**Work function and density of states near the Fermi level for films with (11-20) faces that contain nitrogen**

The table below lists the work function and density of states near the Fermi level of 7 films with (11-20) faces that contain nitrogen, calculated with PBE in CP2K. Structural relaxation preceded the calculations and was done with PBEsol.

| crystal | crystal structure | film | work function (eV) | DOS within 0.2 eV of the Fermi level (states/eV per atom) |
|---|---|---|---|---|
| HfWN2(11-20) | P-6m2 | 5.8 Å | 4.098 | 0.61 |
| TaNbCN(11-20) | R3m | 7.8 Å | 3.946 | 0.40 |
| HfMoN2(11-20) | P-6m2 | 4.4 Å | 3.894 | 0.66 |
| HfVN2(11-20) | P-6m2 | 7.3 Å | 3.786 | 0.64 |
| TiTaCN(11-20) | R3m | 7.7 Å | 3.624 | 0.43 |
| ZrTiN2(11-20) | P-6m2 | 4.6 Å | 3.371 | 0.68 |
| Ti2N(11-20) | R-3m | 4.5 Å | 3.192 | 1.06 |

Where the work function is larger, the density of states near the Fermi level is in most cases lower. For HfMoN2(11-20) and TiTaCN(11-20), the tendency is reversed. Although HfMoN2(11-20) has the larger work function (3.894 eV against 3.624 eV), its density of states near the Fermi level of 0.66 states/eV per atom is higher than that of TiTaCN(11-20), 0.43 states/eV per atom.